**Crystals of three elements: transverse speed of sound, longitudinal speed of sound, mean nearest-neighbour distance and bulk modulus**

The transverse speed of sound, longitudinal speed of sound, mean nearest-neighbour distance and bulk modulus of 11 crystals of three elements are shown below. They were computed with UPET at the PET-OMat-S level.

```
crystal       structure  transverse speed of sound (km/s)  longitudinal speed of sound (km/s)  mean nearest-neighbour distance (Å)  bulk modulus (GPa)
TaNbN2            P-3m1                              4.03                               7.017                                2.237                 314
Cr3Ga2Mo3           R32                              3.34                               6.276                                2.454                 216
CoNiCu2            P4mm                              2.78                               5.367                                2.472                 166
Mn2FeGe            Ama2                              2.94                               5.202                                2.488                 127
Zr2HfC         P6_3/mmc                              2.65                               4.774                                2.542                 112
Zn2NiCu            Pmmm                              2.21                               4.670                                2.555                 129
AlGa4Sb5            I-4                              2.44                               4.145                                2.692                  47
ThPtSn     half-Heusler                              1.92                               3.820                                2.951                 111
CrMoSb4              P2                              2.16                               3.675                                2.720                  55
Pb6SeS5            C2/m                              1.85                               3.332                                2.997                  49
Ga2CoTe4          P-42m                              1.61                               3.025                                2.614                  31
```

TaNbN2 has the highest bulk modulus in the table (314 GPa). The lowest belongs to Ga2CoTe4 (31 GPa). The longitudinal speed of sound and the bulk modulus tend to rise together. A higher longitudinal speed of sound usually goes with a higher bulk modulus. Compare AlGa4Sb5 and CrMoSb4. The longitudinal speed of sound is 4.145 km/s for AlGa4Sb5 and 3.675 km/s for CrMoSb4. The bulk modulus is 47 GPa for AlGa4Sb5 and 55 GPa for CrMoSb4. So AlGa4Sb5 has the higher longitudinal speed of sound but the lower bulk modulus.